## Calculated minimum direct gaps for crystals that contain gallium

For 14 crystals that contain gallium we calculated the minimum direct gaps with PBE, using Quantum ESPRESSO 7.5, and the results are collected in the following table. The geometries were not relaxed in this step, but earlier with PBEsol. The column with the mean atomic mass needs no calculation, since the formula fixes it.

```
crystal,structure,minimum direct gap (eV),mean atomic mass (u)
Y2Ga3N5,I4/mmm,0.49,46
LuGaAsP,Pmm2,0.75,88
Y2Sc2GaInN6,C2,1.51,45
Al5GaP6,Pmm2,1.57,33
Al2GaInP4,Pmm2,1.63,45
AlGa2P3,I-4m2,1.78,43
GaInO3,P6_3/mmc,1.87,47
GaInO3,R32,1.89,47
Sc2GaN3,Cm,1.89,34
NbGaO4,I-4m2,2.13,38
Sc2GaN3,P3m1,2.46,34
LaAl2Ga5O12,R3,2.79,37
YScGa2O6,R3,3.71,37
LaGaO3,Imma,3.72,51
```

The largest minimum direct gap belongs to LaGaO3 (3.72 eV). The smallest minimum direct gap belongs to Y2Ga3N5 (0.49 eV). The minimum direct gap does not follow the mean atomic mass in any obvious direction for this set. The mean minimum direct gap is 2.69 eV for the 6 crystals that contain oxygen and 1.51 eV for those that do not.